### Crystals that contain cobalt: net spin moment per atom, degree of spin polarisation near the Fermi level and density of states near the Fermi level

Here you will find 8 crystals that contain cobalt, each with its net spin moment per atom, degree of spin polarisation near the Fermi level and density of states near the Fermi level as calculated in VASP at the BLYP level. The crystal structures were relaxed with PBE before these calculations.

| crystal | net moment per atom (μB) | degree of spin polarisation (%) | DOS within 0.2 eV of the Fermi level (states/eV per atom) |
|---|---|---|---|
| CoIr2Ru (C2/m) | 0.3 | 5.7 | 1.182 |
| Fe2Co2Ni (R3m) | 1.8 | 57.1 | 1.008 |
| CoCuHg2 (P4/mmm) | 0.3 | 60.8 | 1.004 |
| Lu2ZrCoO6 (Fm-3m) | 0.1 | 71.4 | 0.330 |
| Sr2MnCoO5 (P4/mmm) | 0.6 | 73.1 | 0.657 |
| Fe4Co3Ni (Im-3m) | 2.1 | 73.6 | 1.119 |
| Co3NiPt4 (Im-3m) | 1.0 | 82.5 | 1.751 |
| La2ZrCoO6 (Fm-3m) | 0.1 | 86.9 | 0.328 |

Crystals with a higher density of states near the Fermi level mostly have a larger net spin moment per atom as well. It does not hold for CoIr2Ru and Fe2Co2Ni. Here the crystal with the higher density of states near the Fermi level, CoIr2Ru (1.182 states/eV per atom against 1.008 states/eV per atom), is also the one whose net spin moment per atom is smaller (0.3 μB against 1.8 μB). Calculations of this kind do not show whether all of these crystals can actually be made, and some of them exist only on paper.